For 19 crystals of two elements, we calculate the volume per atom and density with LDA, running the calculations in VASP 6.6.1, and collect the results in the table below. We take the mean atomic mass straight from each formula rather than from the calculations. With LDA, volumes are usually slightly too small and densities therefore slightly too high.

```
crystal     structure  mean atomic mass (u)  volume per atom (Å³)  density (g/cm³)
Li2Hg    antifluorite                 71.49                 20.09             5.91
PbS       zinc blende                119.63                 34.00             5.84
LaMg2     cubic Laves                 62.51                 25.96             4.00
Zr3Cu      Cu3Au type                 84.30                 18.65             7.51
CuF          P6_3/mmc                 41.27                 12.52             5.47
NbRu           P4/mmm                 96.99                 15.20            10.60
NaH          P6_3/mmc                 12.00                 15.26             1.31
SnO2           P6_422                 50.24                 22.12             3.77
AuTc3      Cu3Au type                121.99                 14.26            14.21
GaN            P6_3mc                 41.87                 11.10             6.26
TiNi           P4/mmm                 53.28                 12.52             7.07
TiH         NiAs type                 24.44                  8.72             4.65
Mg5Pd           P-62m                 37.99                 18.34             3.44
SiO2           I4/mmm                 20.03                 17.16             1.94
InSb        rock salt                118.29                 26.78             7.33
In2Bi           P-6m2                146.21                 27.18             8.93
Zn3Ag      Cu3Au type                 76.00                 14.02             9.00
In3As       ReO3 type                104.85                 42.87             4.06
ZrCl4            P2/c                 46.60                 25.20             3.07
```

AuTc3 has the highest density in the table, 14.21 g/cm³, while NaH has the lowest, 1.31 g/cm³. Crystals with a higher density mostly have a higher mean atomic mass as well.

The trend does not hold for TiNi and In3As. The density of TiNi (7.07 g/cm³) exceeds that of In3As (4.06 g/cm³), while the mean atomic mass of TiNi (53.28 u) is lower than the 104.85 u of In3As. Although its atoms are heavier, In3As is less dense than TiNi. Density equals mean atomic mass over volume per atom, and each atom of In3As occupies 42.87 Å³, compared with 12.52 Å³ in TiNi. That extra room explains the difference. Zn3Ag likewise defies the tendency when set against PbS. Its density reaches 9.00 g/cm³, while PbS stops at 5.84 g/cm³. Yet the mean atomic mass of Zn3Ag, 76.00 u, is lower than that of PbS, 119.63 u. PbS has the heavier atoms, yet it is the less dense of the two. The reason is that its atoms take up more room, with a volume per atom of 34.00 Å³ against 14.02 Å³ for Zn3Ag, and density is mean atomic mass divided by volume per atom. Similar densities do not guarantee similar mean atomic masses. In2Bi has 8.93 g/cm³ and 146.21 u, while Zn3Ag has 9.00 g/cm³ and 76.00 u.